The table lists the maximum atomic spin moment and maximum gap near the Fermi level of 7 point defects in crystals that contain niobium. All values were calculated with PBEsol in SIESTA 5.4.2. The crystal structures were relaxed beforehand with PBE.

| crystal | crystal structure | defect | max. spin moment of an atom (μB) | max. gap near the Fermi level (eV) |
|---|---|---|---|---|
| NbTl3Se2S2 | Fmm2 | S vacancy, cell of 31 atoms | 1.416 | 0.70 |
| TaNbO5 | Pmc2_1 | 5% N | 0.664 | 1.18 |
| YNbO4 | P2/c | H-doped, cell of 24 atoms | 0.409 | 2.98 |
| Li2TaNbO6 | R3 | F interstitial, cell of 41 atoms | 0.163 | 3.11 |
| Li16Nb2N8O | R-3 | Li vacancy (next to 5 Li, 3 N and 1 O), cell of 26 atoms | 0.159 | 3.34 |
| YNbSi2O8 | I-4 | Al-doped, cell of 24 atoms | 0.116 | 2.39 |
| LaNbO4 | I4_1/a | Sr-doped, cell of 24 atoms | 0.075 | 4.05 |

Where the maximum atomic spin moment is larger, the maximum gap near the Fermi level is usually smaller. The trend does not hold for the F interstitial in Li2TaNbO6 relative to Al-doped YNbSi2O8. The maximum atomic spin moment is larger for the F interstitial in Li2TaNbO6 (0.163 μB) than for Al-doped YNbSi2O8 (0.116 μB). The maximum gap near the Fermi level of the F interstitial in Li2TaNbO6 (3.11 eV) is nonetheless larger than that of Al-doped YNbSi2O8 (2.39 eV). Of the crystals listed, Sr-doped LaNbO4 has the largest maximum gap near the Fermi level, at 4.05 eV. The smallest maximum gap near the Fermi level belongs to the S vacancy in NbTl3Se2S2, at 0.70 eV.